### Effective hole mass and maximum zone-centre phonon frequency without LO shift in a set of crystals that contain tantalum

The following table covers 16 crystals that contain tantalum. Their effective hole mass and maximum zone-centre phonon frequency without LO shift are not measured values but results of PBE calculations that I carried out with Quantum ESPRESSO.

```
crystal        structure  hole mass (mₑ)  max. phonon at Γ, no LO shift (cm⁻¹)
TaFeSb      half-Heusler           0.955                                   268
LuTaO4             I-4m2           2.952                                   685
Ta2O5               Cmmm           2.236                                   828
TaNbN2              Imm2           0.177                                   580
YTaO4           I4_1/amd           4.666                                   903
Li2TaNbO6           Amm2           3.274                                   864
NaLiTa2S6             R3           1.020                                   455
TaAlPb2O6         P4/mmm           0.507                                   705
TaCu3S4            P-43m           0.822                                   408
TaSbO5                Pm           2.092                                   854
Li2TaNbO6         P4/mmm           1.765                                   888
ScTaO4              Cmmm           2.212                                   793
ScTaO4             P-4m2           1.328                                   664
TaCu3Te4           P-43m           0.424                                   218
NaLiTa2Se6            R3           0.563                                   265
ScTaO4             I-4m2           1.907                                   659
```

Crystals with a larger effective hole mass mostly have a higher maximum zone-centre phonon frequency without LO shift as well. LuTaO4 does not fit this tendency: its effective hole mass is larger than that of Li2TaNbO6 (P4/mmm) (2.952 mₑ against 1.765 mₑ), yet its maximum zone-centre phonon frequency without LO shift is lower (685 cm⁻¹ against 888 cm⁻¹).

Whether each of these crystals can actually be made is not shown by such calculations. Some are known only on paper.